### Outward shift of the neighbours and maximum shift of a host atom of point defects in crystals that contain phosphorus

This table records the outward shift of the neighbours and maximum shift of a host atom obtained for 9 point defects in crystals that contain phosphorus. All values were calculated with GFN1-xTB in tblite.

| crystal | crystal structure | defect | mean outward shift of neighbours (Å) | max. shift of a host atom (Å) |
|---|---|---|---|---|
| Al5Ga2As5P2 | R3m | P-on-As antisite (site 4 of 5), cell of 42 atoms | -0.049 | 0.053 |
| Al3As2P | I-4m2 | Al vacancy (next to 4 As), cell of 29 atoms | -0.216 | 0.219 |
| B2PN | P-4m2 | P-on-N antisite, cell of 32 atoms | 0.263 | 0.267 |
| Al2AsP | P-4m2 | P-on-Al antisite, cell of 32 atoms | 0.051 | 0.288 |
| AlP | Imm2 | P-on-Al antisite, −1% biaxial strain in the (110) plane, cell of 32 atoms | -0.004 | 0.291 |
| BP | I-4m2 | P-on-B antisite, +1.6% biaxial strain in the (001) plane, cell of 32 atoms | 0.316 | 0.316 |
| B8PN7 | Cm | P-on-B antisite (site 4 of 8), cell of 48 atoms | 0.281 | 0.476 |
| GaInP2 | R3m | P vacancy (next to 3 Ga and 1 In), cell of 27 atoms | -0.137 | 0.766 |
| Ga4As3P | R3m | P vacancy, −0.5% biaxial strain in the (0001) plane, cell of 31 atoms | -0.364 | 0.883 |

The calculated outward shift of the neighbours was largest for the P-on-B antisite in BP (0.316 Å) and smallest for the P vacancy in Ga4As3P (-0.364 Å). In these results, outward shift of the neighbours and maximum shift of a host atom did not appear to be related in any clear way. Of the entries, 3 contain boron. Their mean outward shift of the neighbours was 0.287 Å, compared with -0.120 Å for the others.